The following table gives calculated values for 13 single layers: the band gap and mean nearest-neighbour distance, obtained with PBEsol in GPAW.

```
crystal      band gap (eV)  mean nearest-neighbour distance (Å)
SrZrTe6                0.0                                3.061
TaNbSe2S2              0.0                                2.494
Hf4Te7S                0.0                                2.744
Ti4Te3SeS4             0.0                                2.502
ScNbSe6                0.0                                2.545
W3MoTe6Se2             0.0                                2.668
Al5GaTe3Se3            1.9                                2.507
Pt3TeSe5               1.2                                2.517
CaGeSe3                0.0                                2.702
B8Te3SeC4              0.0                                1.778
Si2GeP3                1.7                                2.280
AsP3Te2C4              0.0                                1.976
VMo2Se2S4              0.0                                2.386
```

No crystal in the table has a mean nearest-neighbour distance above that of SrZrTe6, which is 3.061 Å, and none has one below that of B8Te3SeC4, which is 1.778 Å. No clear connection between the band gap and the mean nearest-neighbour distance can be read from this table.